### Results for crystals of space group P6/mmm: volume per atom and density

I ran BLYP calculations in the unnamed plane-wave code for 11 crystals of space group P6/mmm, and the table gives their volume per atom and density. Mean atomic masses are taken from the formulas and are not calculated results.

| crystal | volume per atom (Å³) | density (g/cm³) | mean atomic mass (u) |
|---|---|---|---|
| B | 7.0 | 2.6 | 10.8 |
| MgB2 | 9.8 | 2.6 | 15.3 |
| Ni | 11.6 | 8.4 | 58.7 |
| Zn | 17.7 | 6.1 | 65.4 |
| Nb | 19.2 | 8.0 | 92.9 |
| Mg | 23.9 | 1.7 | 24.3 |
| Se | 24.6 | 5.3 | 79.0 |
| Sc | 24.9 | 3.0 | 45.0 |
| Sn | 31.0 | 6.4 | 118.7 |
| Sr | 56.9 | 2.6 | 87.6 |
| Cs | 141.2 | 1.6 | 132.9 |

The volume per atom and the mean atomic mass tend to move together in this set: crystals with a larger volume per atom usually have a higher mean atomic mass. The tendency does not hold for Sc and Nb. With 24.9 Å³ against 19.2 Å³, Sc has the larger volume per atom, but its mean atomic mass, 45.0 u, is lower than that of Nb, 92.9 u. The same kind of exception appears when I compare Mg with Ni. The volume per atom of Mg is 23.9 Å³ and that of Ni is 11.6 Å³, so Mg has the larger volume per atom. Even so, the mean atomic mass of Mg (24.3 u) is lower than that of Ni (58.7 u). The volume per atom is largest for Cs (141.2 Å³) and smallest for B (7.0 Å³). As a rule, BLYP overestimates volumes slightly, and the densities come out slightly too low.